I have now computed formation energies for 13 crystals that contain sulfur with PBE, running VASP 6.6.1, and the results are collected in the following table. Unlike the other columns, the mean atomic mass needs no calculation beyond the formula.

\begin{tabular}{lrrr}
\hline
crystal & structure & mean atomic mass (u) & formation energy (eV/atom) \\
\hline
Ge2TeS & Cm & 76 & -0.13 \\
Co2SO & R-3m & 41 & -0.25 \\
Zn6TeSeS4 & P3m1 & 61 & -0.69 \\
Ag3BS3 & R-3c & 62 & -0.16 \\
GaAuTeS & Pm & 107 & -0.12 \\
Sn6Te3Se2S & C2/m & 107 & -0.34 \\
HfAgS2 & R3m & 88 & -0.92 \\
Sn2SeS & P4/mmm & 87 & -0.42 \\
Y2SbTe2S & P-3m1 & 98 & -1.04 \\
Li2NbVS6 & R3 & 35 & -0.84 \\
Hg2Sn2TeSeS2 & Pmm2 & 114 & -0.19 \\
CsHf2AlS5O & Amm2 & 69 & -1.49 \\
Zn2HgS3 & P6\_3mc & 71 & -0.54 \\
\hline
\end{tabular}

I see no clear relation between formation energy and mean atomic mass in this table. Of the crystals in the table, GaAuTeS has the highest formation energy (-0.12 eV/atom) and CsHf2AlS5O the lowest formation energy (-1.49 eV/atom).